**Crystals of four elements: volume per atom, formation energy and density**

Using Quantum ESPRESSO with PBEsol, the volume per atom, formation energy and density were calculated for 13 crystals of four elements. The table below shows what came out. We should keep in mind that the mean atomic mass is not a calculated result. It is simply read off from the formula.

| crystal | structure | volume per atom (Å³) | formation energy (eV/atom) | mean atomic mass (u) | density (g/cm³) |
|---|---|---|---|---|---|
| V2InTlO6 | R3 | 23.847 | −1.6026 | 51.7 | 3.600 |
| AlB2SbN2 | Cm | 14.925 | −0.4709 | 33.1 | 3.679 |
| ScAl2InN4 | P3m1 | 12.579 | −1.0993 | 33.7 | 4.452 |
| AlIn2SbP2 | Imm2 | 26.433 | −0.1812 | 73.4 | 4.610 |
| ZnGeAsP | P3m1 | 21.160 | −0.1126 | 61.0 | 4.785 |
| ZnAgAsO4 | I-4 | 14.534 | −1.0341 | 44.6 | 5.095 |
| NaSbTeSe | R3m | 28.040 | −0.5361 | 87.8 | 5.201 |
| AlGa3In2N6 | P31m | 12.438 | −0.5340 | 45.8 | 6.117 |
| Ba3Ti2SnO9 | P4/mmm | 13.091 | −2.9097 | 51.4 | 6.515 |
| ZrTiPb2O6 | Amm2 | 13.474 | −2.4679 | 64.9 | 8.005 |
| Hg3PClO4 | P2_13 | 16.061 | −1.1896 | 81.4 | 8.411 |
| ZnHg3Te3Se | P4/mmm | 25.157 | −0.0671 | 141.1 | 9.315 |
| Sc2Hf4FeSb2 | Amm2 | 20.168 | −0.4715 | 122.6 | 10.093 |

Of all the crystals in the table, Sc2Hf4FeSb2 has the highest density, at 10.093 g/cm³, and V2InTlO6 has the lowest density, at 3.600 g/cm³. In this table, a higher density mostly comes with a higher mean atomic mass. We should read this as a tendency, since not every pair of crystals follows it.

One exception is given by AlGa3In2N6 and AlIn2SbP2, with values of density of 6.117 g/cm³ and 4.610 g/cm³ and values of mean atomic mass of 45.8 u and 73.4 u. Here the crystal with the higher density, AlGa3In2N6, has the lower mean atomic mass. Why is AlIn2SbP2 the less dense of the two, even though its atoms are heavier? The answer is the room they take up. The volume per atom is 26.433 Å³ for AlIn2SbP2, against 12.438 Å³ for AlGa3In2N6. Density is the mean atomic mass divided by the volume per atom, so the extra room more than makes up for the heavier atoms. We find another exception in ZnAgAsO4 and V2InTlO6. Although the density is higher for ZnAgAsO4 (5.095 g/cm³) than for V2InTlO6 (3.600 g/cm³), the mean atomic mass of ZnAgAsO4, 44.6 u, is lower than that of V2InTlO6, which is 51.7 u. At first it may seem odd that V2InTlO6 is less dense than ZnAgAsO4 while having heavier atoms. The explanation lies in the space each atom occupies: 23.847 Å³ in V2InTlO6 against 14.534 Å³ in ZnAgAsO4. Since density is mean atomic mass over volume per atom, this is enough to make V2InTlO6 the less dense crystal. These results say nothing about whether each crystal can be made in practice. A few of them exist only on paper.